### Formation energy, mean nearest-neighbour distance, minimum direct gap and density for crystals that contain aluminium

These are my LDA results from SIESTA 5.4.2 for 9 crystals that contain aluminium, listing the formation energy, mean nearest-neighbour distance, minimum direct gap and density of each.

```
crystal      structure  formation energy (eV/atom)  mean nearest-neighbour distance (Å)  minimum direct gap (eV)  density (g/cm³)
MgAl2O4           Imma                       -3.38                               1.8314                     4.92             3.71
ScAlIn2O6           R3                       -2.88                               1.9721                     3.01             5.96
Al6AsN5           P31m                       -1.52                               1.9253                     3.10             3.63
Al5InN6            R32                       -1.47                               1.9032                     2.69             4.43
Al3Ga2InN6          Pm                       -1.31                               1.9025                     2.16             5.14
Mg2Al2Te2S3      P-3m1                       -1.09                               2.4202                     2.67             3.60
AlGe2SbSe5        P3m1                       -0.42                               2.6937                     0.53             5.62
GaAlSb2            R3m                       -0.15                               2.6384                     0.39             4.97
InAlSb2         Pmc2_1                       -0.12                               2.6874                     0.57             5.13
```

Of all the entries, AlGe2SbSe5 comes out with the largest mean nearest-neighbour distance (2.6937 Å), while the smallest mean nearest-neighbour distance belongs to MgAl2O4 (1.8314 Å). The formation energy and the mean nearest-neighbour distance follow each other fairly well: a higher formation energy mostly means a larger mean nearest-neighbour distance, with some exceptions. One case that doesn't fit is Al3Ga2InN6 compared with ScAlIn2O6. The formation energy of Al3Ga2InN6 is -1.31 eV/atom and that of ScAlIn2O6 is -2.88 eV/atom, but the mean nearest-neighbour distance of Al3Ga2InN6 (1.9025 Å) is smaller than the 1.9721 Å of ScAlIn2O6.